## On the longitudinal speed of sound, Debye temperature and Drude plasma energy of crystals of space group Imm2 that contain carbon

The table below lists the longitudinal speed of sound, Debye temperature and Drude plasma energy of 8 crystals of space group Imm2 that contain carbon. All values were calculated with PBEsol in the unnamed code.

| crystal | longitudinal speed of sound (km/s) | elastic Debye temperature (K) | Drude plasma energy (eV) |
|---|---|---|---|
| HfTaWC3 | 6.5 | 570.8 | 6.421 |
| ZrHf2CN2 | 6.7 | 577.9 | 7.074 |
| HfTaNbC3 | 7.1 | 630.6 | 6.296 |
| HfTaVC3 | 7.0 | 635.7 | 5.080 |
| TiTaWC3 | 7.3 | 655.3 | 6.625 |
| ZrNb2CN2 | 8.2 | 690.3 | 6.796 |
| ZrV2CN2 | 8.5 | 728.5 | 4.766 |
| TiTaVC3 | 8.2 | 762.5 | 5.347 |

The longitudinal speed of sound ranges from 6.5 km/s for HfTaWC3 to 8.5 km/s for ZrV2CN2. The longitudinal speed of sound and the Debye temperature mostly rise together in this table.

Compare HfTaNbC3 with HfTaVC3. The longitudinal speed of sound is 7.1 km/s for HfTaNbC3 and 7.0 km/s for HfTaVC3. The Debye temperature, however, is 630.6 K for HfTaNbC3 and 635.7 K for HfTaVC3, so it is lower for HfTaNbC3. For the 4 crystals that contain hafnium, the mean longitudinal speed of sound is 6.8 km/s. It is 8.0 km/s for all other crystals.

Such calculations cannot establish that all of these crystals can be made. Some of them have only been described on paper.